In the table, 11 crystals of three elements are given with their maximum zone-centre phonon frequency without LO shift, elastic constant C11, mean nearest-neighbour distance and Debye temperature, which were obtained from PET-OMat-S calculations in UPET.

```
crystal	max. phonon at Γ, no LO shift (cm⁻¹)	C11 (GPa)	mean nearest-neighbour distance (Å)	elastic Debye temperature (K)
CoCuW2 (P4/mmm)	225	438.17	2.65	325.03
TaNb4C5 (P-6m2)	635	416.04	2.28	463.90
NbSi2C3 (P3m1)	825	372.27	1.94	711.07
TiCrN2 (P4/mmm)	507	371.28	2.09	756.37
RuMoSi (half-Heusler)	306	292.12	2.51	421.74
CaTa2O6 (P4_2/mnm)	841	233.08	2.03	467.40
Ti4NiP (P4/mcc)	372	214.34	2.53	439.31
NiRuSi4 (R-3m)	344	185.25	2.38	342.20
Si14GeC (P-4m2)	612	181.72	2.23	599.97
Hg2SeS (R-3m)	161	86.29	2.83	176.18
Cd2AsCl (P3m1)	202	55.47	2.65	142.81
```

The Debye temperature of TiCrN2, 756.37 K, is the highest value in the table. At the other end, 142.81 K is obtained for Cd2AsCl. Crystals with a higher Debye temperature tend to have a smaller mean nearest-neighbour distance. Ti4NiP and NiRuSi4 go against this. Although the Debye temperature of Ti4NiP (439.31 K) is higher than that of NiRuSi4 (342.20 K), a larger mean nearest-neighbour distance is obtained for Ti4NiP: 2.53 Å against 2.38 Å.